## Substitution energy and change in volume per atom of bismuth-doped crystals that contain oxygen

We tabulate the substitution energy and change in volume per atom for 9 bismuth-doped crystals that contain oxygen. Every entry was calculated. The method is r2SCAN, and the program is VASP.

| crystal | crystal structure | defect | substitution energy (eV) | change in volume (%) |
|---|---|---|---|---|
| Pb3O4 | Pbam | Bi-doped, cell of 28 atoms | 0.29 | 1.05 |
| SnSiO4 | Cmmm | Bi-doped, cell of 24 atoms | 3.98 | 3.72 |
| MnAl2O4 | spinel | Bi-doped, cell of 56 atoms | 6.63 | 2.53 |
| Ba2ZrSnO6 | P4/mmm | Bi-doped, cell of 40 atoms | 9.03 | 1.74 |
| SrSnB2O6 | R-3 | Bi-doped, cell of 40 atoms | 3.17 | 2.62 |
| SrCuO2 | P4/mmm | Bi-doped, cell of 32 atoms | 0.42 | 3.83 |
| MgZnO2 | R-3m | Bi-doped, cell of 32 atoms | 5.21 | 6.56 |
| Ti3NbO8 | Pmm2 | Bi-doped, cell of 24 atoms | 5.24 | 0.92 |
| SiO2 | P3_221 | Bi-doped, cell of 27 atoms | 7.84 | 7.73 |

The highest substitution energy belongs to Bi-doped Ba2ZrSnO6, with 9.03 eV. The lowest belongs to Bi-doped Pb3O4, with 0.29 eV. There is no clear trend of the change in volume per atom with the substitution energy in this table. The defects are neutral. Their energies are for atoms exchanged with the pure elements.